Crystals of space group Pm-3m: computed elastic constant C44, volume per atom, elastic constant C11 and maximum zone-centre phonon frequency without LO shift

For 6 crystals of space group Pm-3m, elastic constant C44, volume per atom, elastic constant C11 and maximum zone-centre phonon frequency without LO shift were calculated with PBEsol in the unnamed code. The table sums up what came out.

| crystal | C44 (GPa) | volume per atom (Å³) | C11 (GPa) | max. phonon at Γ, no LO shift (cm⁻¹) |
|---|---|---|---|---|
| Ba3ZnO | 16.0 | 30.96 | 49.50 | 153 |
| TiPd3Si8 | 3.4 | 16.24 | 128.70 | 379 |
| MgSc3O | 76.0 | 17.53 | 163.71 | 420 |
| Sc3CuO | 65.2 | 15.72 | 207.86 | 516 |
| Ti4O | 96.7 | 13.87 | 264.72 | 585 |
| HfTa3CN3 | 122.0 | 10.80 | 713.33 | 589 |

The volume per atom is largest for Ba3ZnO, at 30.96 Å³, and smallest for HfTa3CN3, at 10.80 Å³. Sorting by volume per atom mostly sorts by maximum zone-centre phonon frequency without LO shift in reverse: crystals with a larger volume per atom generally show a lower maximum zone-centre phonon frequency without LO shift. The trend breaks for MgSc3O and TiPd3Si8. With 17.53 Å³ against 16.24 Å³, the volume per atom of MgSc3O is larger, while its maximum zone-centre phonon frequency without LO shift of 420 cm⁻¹ is higher than the 379 cm⁻¹ of TiPd3Si8.